### Point defects in crystals that contain selenium: substitution energy, distance to the site's neighbours and density of states near the Fermi level

For 9 point defects in crystals that contain selenium, we calculated the substitution energy, distance to the site's neighbours and density of states near the Fermi level with rev-vdW-DF2 as implemented in VASP 6.6.1.

| crystal | crystal structure | defect | substitution energy (eV) | mean distance to neighbours (Å) | DOS within 0.4 eV of the Fermi level (states/eV per atom) |
|---|---|---|---|---|---|
| ZrPt2Se6 | P-3m1 | As-doped, cell of 36 atoms | 0.430 | 2.5314 | 0.23 |
| PtSe2 | CdI2 type | Rh-doped, cell of 27 atoms | -0.297 | 2.4973 | 0.25 |
| YNbSe4 | P2/m | Ti-doped, cell of 24 atoms | -0.678 | 2.5947 | 0.27 |
| HfTaSe4 | P-3m1 | S-doped, cell of 24 atoms | -0.639 | 2.5200 | 0.35 |
| ZrTiSeS3 | P3m1 | Cl-doped, cell of 24 atoms | -0.437 | 2.6387 | 0.40 |
| ZrWTe2Se2 | P3m1 | V-doped, cell of 24 atoms | 1.286 | 2.6632 | 0.42 |
| VSbSe4 | P-6m2 | Sn-doped, +2% biaxial strain in the (0001) plane, cell of 24 atoms | 2.162 | 2.7508 | 0.60 |
| NbMoSe4 | P-6m2 | In-doped, cell of 24 atoms | 3.906 | 2.7203 | 0.71 |
| TiTeSe | P-6m2 | Sb-doped, cell of 24 atoms | 0.992 | 2.9210 | 0.73 |

The substitution energy is highest for In-doped NbMoSe4 and lowest for Ti-doped YNbSe4. In most cases, the crystals with the larger distance to the site's neighbours also have the higher substitution energy.

The tendency does not hold for Ti-doped YNbSe4 and Rh-doped PtSe2. Although Ti-doped YNbSe4 has a larger distance to the site's neighbours, 2.5947 Å compared with 2.4973 Å, its substitution energy of -0.678 eV is lower than the -0.297 eV of Rh-doped PtSe2. Another counterexample is Cl-doped ZrTiSeS3. Although its distance to the site's neighbours (2.6387 Å) is larger than that of As-doped ZrPt2Se6 (2.5314 Å), its substitution energy (-0.437 eV) is lower than that of As-doped ZrPt2Se6 (0.430 eV). We consider neutral defects only. Their energies are computed for atoms exchanged with the pure elements.